### Calculated ionisation energy and band gap of sheets that contain bismuth

The table below lists the ionisation energy and band gap of 7 sheets that contain bismuth, as calculated with r2SCAN in VASP 6.6.1. Relaxation of the crystal structures had been carried out with r2SCAN+D3(BJ) in advance.

```
crystal                          form  ionisation energy (eV)  band gap (eV)
BiBrO                        3 layers                     7.4           2.62
Bi2TeSe2      turned 180°, Se over Se                     6.0           1.30
Bi2Te2S                  single layer                     5.7           1.22
Bi2Te2Se                 single layer                     5.6           1.16
Bi2Sb4Te3Se6             single layer                     5.6           0.99
BiSbTe2Se                    3 layers                     5.0           0.55
BiSb5Te9                     2 layers                     4.9           0.65
```

A larger band gap tends to go with a higher ionisation energy in this table. BiSb5Te9 and BiSbTe2Se run against this tendency. Although BiSb5Te9 has the larger band gap (0.65 eV, compared with 0.55 eV for BiSbTe2Se), its ionisation energy of 4.9 eV is lower than the 5.0 eV of BiSbTe2Se. Taken together, the 3 crystals that contain antimony give a mean ionisation energy of 5.2 eV, the remaining ones a mean of 6.2 eV. Of the crystals listed, BiBrO has the highest ionisation energy, at 7.4 eV, and BiSb5Te9 the lowest, at 4.9 eV.